### Computed volume per atom, density and minimum direct gap of crystals of space group P4/nmm

For 8 crystals of space group P4/nmm, volume per atom, density and minimum direct gap were computed with PW91, using SIESTA, and are collected below. The mean atomic mass is not a calculated result but follows directly from the formula.

```
crystal  mean atomic mass (u)  volume per atom (Å³)  density (g/cm³)  minimum direct gap (eV)
WO3                      58.0                 14.32              6.7                      0.5
LaOF                     58.0                 16.24              5.9                      4.6
LaZnPO                   62.8                 18.37              5.7                      0.7
LaClO                    63.5                 19.94              5.3                      4.1
KMgP                     31.5                 25.52              2.0                      1.7
KMgAs                    46.1                 27.60              2.8                      1.2
KMgSb                    61.7                 32.63              3.1                      1.3
KMgBi                    90.8                 34.52              4.4                      0.4
```

The largest volume per atom in the table belongs to KMgBi (34.52 Å³), the smallest volume per atom to WO3 (14.32 Å³). Sorting by density roughly reverses the order by volume per atom, with a higher density usually meaning a smaller volume per atom. Compared with KMgP, KMgBi has a higher density, 4.4 g/cm³ against 2.0 g/cm³, and nevertheless a larger volume per atom, 34.52 Å³ against 25.52 Å³. Why is KMgBi denser than KMgP despite the larger volume per atom? Its atoms are heavier on average (90.8 u versus 31.5 u), which outweighs the extra volume in the ratio that defines density.